# Overview of mean nearest-neighbour distance, density, shear modulus and bulk modulus in elemental crystals

This table collects 6 elemental crystals. Their mean nearest-neighbour distance, density, shear modulus and bulk modulus were calculated with CP2K 2026.2 at the revPBE+D3(BJ) level.

| crystal | structure | mean nearest-neighbour distance (Å) | density (g/cm³) | shear modulus (GPa) | bulk modulus (GPa) |
|---|---|---|---|---|---|
| Ag | fcc | 2.86 | 10.79 | 39.4 | 117.7 |
| Se | P3_221 | 2.47 | 5.65 | 26.2 | 34.9 |
| Cd | hcp | 2.95 | 8.87 | 23.8 | 56.2 |
| Tl | hcp | 3.40 | 11.48 | 7.5 | 31.4 |
| Te | P3_221 | 2.93 | 6.70 | 28.0 | 40.7 |
| Al | fcc | 2.77 | 2.97 | 48.5 | 95.3 |

As a rule of thumb for this set, the higher the bulk modulus, the higher the shear modulus, with some exceptions. An example that goes the other way: the bulk modulus of Ag (117.7 GPa) is higher than that of Al (95.3 GPa), and still Ag has a lower shear modulus, 39.4 GPa compared with 48.5 GPa. The highest shear modulus in this set belongs to Al (48.5 GPa). The lowest belongs to Tl (7.5 GPa).